I have now computed density of states near the Fermi level, density and mean nearest-neighbour distance for 8 crystals of space group C2/m that contain nickel with PBE, running CP2K, and the results are collected in the following table. The mean atomic mass in the table is not a calculated result. It follows directly from the formula of each crystal.

| crystal | DOS within 0.2 eV of the Fermi level (states/eV per atom) | density (g/cm³) | mean nearest-neighbour distance (Å) | mean atomic mass (u) |
|---|---|---|---|---|
| Al5Ni | 0.38 | 3.594 | 2.663 | 32 |
| Ni3Sn4 | 0.46 | 8.174 | 2.633 | 93 |
| In2Ni3Sb2 | 0.50 | 8.207 | 2.647 | 93 |
| Al4Ni3 | 0.51 | 4.666 | 2.416 | 41 |
| LuYNi4Si4 | 0.63 | 6.833 | 2.442 | 61 |
| Ni3Ag2Sn2 | 0.65 | 8.352 | 2.612 | 90 |
| Zr2ZnAl2Ni | 0.73 | 5.861 | 2.580 | 60 |
| CoNi2Pt | 1.26 | 12.430 | 2.540 | 93 |

- Broadly, a crystal with a higher mean atomic mass also has a higher density in these results.
- The trend does not hold for Ni3Sn4 and Ni3Ag2Sn2. Although the mean atomic mass of Ni3Sn4 is higher (93 u compared with 90 u), its density of 8.174 g/cm³ is lower than the 8.352 g/cm³ of Ni3Ag2Sn2.
- CoNi2Pt comes out with the highest density in the table, 12.430 g/cm³, while the lowest density, 3.594 g/cm³, belongs to Al5Ni.